### Crystals that contain fluorine: computed band gaps

The table below covers 10 crystals that contain fluorine. Its columns give the band gaps. None of these values was measured. They come from PBE calculations in FLEUR. The crystal structures were relaxed beforehand with a different method, PBEsol. Mean atomic mass comes straight from the chemical formula, not from the calculations.

```
crystal,structure,band gap (eV),mean atomic mass (u)
AgF,CsCl type,0.0,63.4
CrNiF4,Cmmm,0.0,31.1
FeNiF4,Cmmm,0.0,31.8
Ni2PF,R-3m,0.0,41.8
Li4AgF5,I4/mmm,0.5,23.1
InF3,R-3c,4.3,43.0
MgCdF4,Cmmm,4.3,35.5
Ba2IClF2,P4mm,4.5,79.2
GaF3,R-3c,5.1,31.7
AlF3,R-3c,7.9,21.0
```

Look at AlF3 7.9 eV, GaF3 5.1 eV, InF3 4.3 eV. One element goes down the group, and the band gap drops step by step. Knowing the mean atomic mass of a crystal in this table does not tell you much about its band gap. Compare CrNiF4 with GaF3. The mean atomic mass is almost equal (31.1 u and 31.7 u). The band gap is not: 0.0 eV for CrNiF4, 5.1 eV for GaF3.